This table gives computed effective hole mass and band gap for 8 crystals that contain magnesium. The calculations used PBEsol as implemented in VASP.

```
crystal             hole mass (mₑ)  band gap (eV)
MgGeO2 (P3m1)                2.618           0.74
Mg3ZnSi4N8 (P1)              1.206           3.70
BaSr3Mg2P3Cl3 (Cm)           1.092           0.48
Mg5TeS4 (I4/m)               0.826           2.07
CaMgInAgSe4 (I-4)            0.578           1.18
MgZn7S8 (Pm)                 0.450           2.22
MgTe (P6_3mc)                0.445           2.36
Mg2Sn2SeS3 (Pm)              0.306           0.34
```

The table gives no clear link between the band gap and the effective hole mass. At 3.70 eV, Mg3ZnSi4N8 shows the largest band gap of the set. Mg2Sn2SeS3 shows the smallest, with 0.34 eV.

With PBEsol, calculated band gaps tend to fall below measured values. The results say nothing about whether all of these crystals can be made. Several may exist only on paper.